**Density of states near the Fermi level, maximum atomic spin moment and work function of films with (111) faces**

Below are density of states near the Fermi level, maximum atomic spin moment and work function for 9 films with (111) faces. The values were computed with LDA, using SIESTA 5.4.2. Structures: relaxed with PBEsol prior to these calculations.

```
crystal          crystal structure                     film  DOS within 0.2 eV of the Fermi level (states/eV per atom)  max. spin moment of an atom (μB)  work function (eV)
FeNi3(111)              Cu3Au type                    6.0 Å                                                       1.03                              2.85                5.11
Co(111)                        fcc                   14.0 Å                                                       1.14                              1.69                5.23
TiAg3(111)              Cu3Au type                    9.4 Å                                                       1.22                              1.55                4.41
Fe3W(111)               Cu3Au type                    6.2 Å                                                       1.31                              1.38                5.20
Zn2Co3Pt15(111)                  –  11 Å, Zn at the surface                                                       1.37                              1.89                5.44
MnNi3(111)              Cu3Au type                    8.1 Å                                                       1.43                              3.53                4.92
Fe2Co3Pt15(111)                  –  11 Å, Fe at the surface                                                       1.45                              3.23                5.62
Ti2Co3Pt15(111)                  –  11 Å, Ti at the surface                                                       1.48                              1.93                5.42
CoPt3(111)                       –  11 Å, Co at the surface                                                       1.55                              1.97                5.66
```

Density of states near the Fermi level ranges from 1.03 states/eV per atom for FeNi3(111) to 1.55 states/eV per atom for CoPt3(111). Work function and density of states near the Fermi level tend to rise together: where work function is larger, density of states near the Fermi level is mostly higher. Compare Co(111) and MnNi3(111): work function 5.23 eV against 4.92 eV, density of states near the Fermi level 1.14 states/eV per atom against 1.43 states/eV per atom. Here the larger work function comes with a density of states near the Fermi level that is lower. The mean density of states near the Fermi level is 1.46 states/eV per atom among the 4 crystals that contain platinum and 1.23 states/eV per atom among the others.